## Films with (001) faces compared by electron affinity, ionisation energy and minimum direct gap

We calculated the electron affinity, ionisation energy and minimum direct gap for 15 films with (001) faces with PBE in VASP, and the results are listed below.

| crystal | crystal structure | film | electron affinity (eV) | ionisation energy (eV) | minimum direct gap (eV) |
|---|---|---|---|---|---|
| HfTiO4(001) | C2/m | 13.0 Å | 5.369 | 8.43 | 3.06 |
| MgC2(001) | I4/mmm | 14.1 Å | 4.529 | 6.76 | 2.42 |
| ZnP2(001) | P2_1/c | 3.7 Å | 4.485 | 5.36 | 0.93 |
| ZnF2(001) | rutile | 6.3 Å | 4.454 | 8.26 | 3.92 |
| Sn(001) | diamond | 8.3 Å, H-capped | 4.283 | 5.04 | 0.75 |
| CdAs(001) | Pbca | 12.3 Å | 4.105 | 4.48 | 0.47 |
| ScInO3(001) | C2/m | 19.9 Å | 3.802 | 6.37 | 2.64 |
| NbAlO4(001) | C2/m | 12.4 Å | 3.574 | 6.83 | 3.33 |
| HfNF(001) | P-1 | 15.9 Å | 3.436 | 5.40 | 2.13 |
| Cd2P3Cl(001) | C2/c | 3.8 Å | 3.410 | 5.02 | 1.90 |
| MgZnO2(001) | I4_1/amd | 6.5 Å | 3.342 | 4.56 | 2.55 |
| Mg2ZnO3(001) | Immm | 9.1 Å | 3.069 | 4.38 | 1.31 |
| LuScO3(001) | – | 12 Å, O at the surface | 2.135 | 6.06 | 3.92 |
| KI(001) | rock salt | 7.2 Å | 1.822 | 5.79 | 3.97 |
| KF(001) | rock salt | 10.8 Å | 0.821 | 5.96 | 5.14 |

As a general tendency, the minimum direct gap is larger where the ionisation energy is higher. Here is one case that does not fit: the ionisation energy is 8.43 eV for HfTiO4(001) and 5.96 eV for KF(001), while the minimum direct gap is 3.06 eV for HfTiO4(001) and 5.14 eV for KF(001), so HfTiO4(001) has the smaller minimum direct gap of the two. The ionisation energy is almost equal for CdAs(001) (4.48 eV) and MgZnO2(001) (4.56 eV). Their minimum direct gap, however, differs clearly, with 0.47 eV for CdAs(001) and 2.55 eV for MgZnO2(001). The highest ionisation energy belongs to HfTiO4(001) (8.43 eV), and the lowest to Mg2ZnO3(001) (4.38 eV).